Log entry, sheets that contain selenium: electron affinity, ionisation energy and band gap

This table holds the electron affinity, ionisation energy and band gap for 7 sheets that contain selenium. None of it is measured: the numbers were computed with PBE0@PBE, using GPAW. The atomic positions and cell shapes used here were obtained earlier with PBEsol.

| crystal | electron affinity (eV) | ionisation energy (eV) | band gap (eV) |
|---|---|---|---|
| NbSeSBr2 | 2.880 | 5.936 | 3.06 |
| NbSeSCl2 | 2.887 | 5.928 | 3.04 |
| NbSeSI2 | 2.936 | 5.856 | 2.92 |
| PtSnSeS3 | 4.223 | 6.672 | 2.45 |
| PtSnSe2S2 | 4.154 | 6.315 | 2.16 |
| SnSe2 | 4.716 | 6.793 | 2.08 |
| Sb2Te2Se | 3.825 | 5.308 | 1.48 |

No crystal in the table has an electron affinity above that of SnSe2 (4.716 eV) or below that of NbSeSBr2 (2.880 eV). On the whole, the band gap goes down as the electron affinity goes up. Expect some exceptions. For PtSnSeS3 and Sb2Te2Se the rule breaks down. The electron affinity is 4.223 eV for PtSnSeS3 and 3.825 eV for Sb2Te2Se, while the band gap is 2.45 eV for PtSnSeS3 and 1.48 eV for Sb2Te2Se, so the band gap of PtSnSeS3 is larger. The 3 crystals that contain niobium have a mean electron affinity of 2.901 eV. The others average 4.229 eV.